For 17 crystals that contain cobalt, the density, density of states near the Fermi level, mean nearest-neighbour distance and formation energy were calculated with PBE, using SIESTA 5.4.2. The results are given in the following table.

```
crystal     structure  density (g/cm³)  DOS within 0.2 eV of the Fermi level (states/eV per atom)  mean nearest-neighbour distance (Å)  formation energy (eV/atom)
CaFeCoSb2       I-4m2            6.280                                                       1.01                               2.7056                       −0.15
Fe3CoPt4         C2/m           14.986                                                       0.61                               2.6772                       −0.24
CoRu2W         P4/mmm           13.642                                                       0.87                               2.6709                       −0.01
TaCoNiIr         Pmmm           15.390                                                       0.64                               2.6320                       −0.42
TiAl2Co       Heusler            4.775                                                       0.98                               2.6283                       −0.29
CoNiCuPt         Pmmm           12.438                                                       1.32                               2.5935                        0.01
Fe2CoCu          Cmmm            8.344                                                       0.79                               2.5387                        0.08
Al4Co3           C2/m            4.743                                                       0.94                               2.4038                       −0.19
CoIrRuSi6        I4mm            6.538                                                       0.43                               2.3944                       −0.36
ZrCo2Si6       I4/mmm            4.641                                                       0.46                               2.3830                       −0.40
HfCo2Si2       I4/mmm            8.718                                                       0.53                               2.3723                       −0.74
CoIr2Si6         Immm            7.628                                                       0.35                               2.3676                       −0.44
ZrTiCo4Si4       C2/m            6.076                                                       0.55                               2.3551                       −0.70
CoNiMoSi6        Imm2            4.984                                                       0.31                               2.3546                       −0.22
CoNi2IrSi4         Pm            7.772                                                       0.38                               2.3231                       −0.54
AlCo2CuO4        C2/m            5.491                                                       0.35                               1.9051                       −1.01
VCoO4            Cmmm            5.150                                                       0.53                               1.8854                       −1.76
```

As a tendency, the crystals whose density of states near the Fermi level is higher also show a larger mean nearest-neighbour distance. Against the tendency, VCoO4 shows a higher density of states near the Fermi level than CoIr2Si6 (0.53 states/eV per atom against 0.35 states/eV per atom) together with a smaller mean nearest-neighbour distance (1.8854 Å against 2.3676 Å).

Not all of these crystals are known to be obtainable. Such calculations cannot decide this, and some exist only in calculation.